### Point defects in crystals that contain aluminium: outward shift of the neighbours, defect formation energy and maximum shift of a host atom

We run SevenNet-l3i5+D3(BJ) calculations in SevenNet on 12 point defects in crystals that contain aluminium and collect their outward shift of the neighbours, defect formation energy and maximum shift of a host atom in the table below.

```
crystal     crystal structure                                                                      defect  mean outward shift of neighbours (Å)  defect formation energy (eV)  max. shift of a host atom (Å)
AlInSbAs                  R3m                                         Al-on-Sb antisite, cell of 28 atoms                                −0.061                          1.83                            0.1
AlIn3P4                 P-43m                                          P-on-In antisite, cell of 32 atoms                                −0.189                          1.46                            0.2
AlGaO3                    R-3                                         Ga-on-Al antisite, cell of 40 atoms                                 0.058                          3.07                            0.1
Al2SbAs                    Cm                                  Sb vacancy (site 1 of 2), cell of 31 atoms                                −0.539                          2.69                            0.7
Al4GaAs2P3                R3m                  P-on-As antisite (next to 1 Al and 3 Ga), cell of 30 atoms                                −0.075                         −0.26                            0.1
AlF3                     R-3c                                                 F vacancy, cell of 31 atoms                                 0.076                          6.70                            0.1
Al3SbAsP                   Cm                                          P-on-Sb antisite, cell of 36 atoms                                −0.223                         −1.00                            0.2
AlInAs2                 P-4m2  As-on-Al antisite, +2% biaxial strain in the (001) plane, cell of 32 atoms                                 0.057                          1.57                            0.1
Al4CdP4Se                 R3m                                   P vacancy (site 2 of 4), cell of 39 atoms                                −0.278                          4.19                            0.5
Al5GaN6                    Cm                           Ga-on-Al antisite (site 2 of 5), cell of 36 atoms                                 0.052                          1.91                            0.1
Al2O3                     R-3                                  Al vacancy (site 3 of 3), cell of 39 atoms                                 0.134                         10.93                            0.1
Al4TeSeS2                P3m1                                  Al vacancy (site 2 of 4), cell of 31 atoms                                −0.062                          3.49                            0.5
```

The table shows a clear tendency. Crystals whose outward shift of the neighbours is larger mostly have a maximum shift of a host atom that is smaller. Take the Al vacancy in Al4TeSeS2 and the P-on-In antisite in AlIn3P4. The outward shift of the neighbours of the Al vacancy in Al4TeSeS2 is larger, −0.062 Å against −0.189 Å, but its maximum shift of a host atom, 0.5 Å, is larger than that of the P-on-In antisite in AlIn3P4, 0.2 Å. If we scan the outward shift of the neighbours column, the Al vacancy in Al2O3 comes out on top and the Sb vacancy in Al2SbAs ends up at the bottom.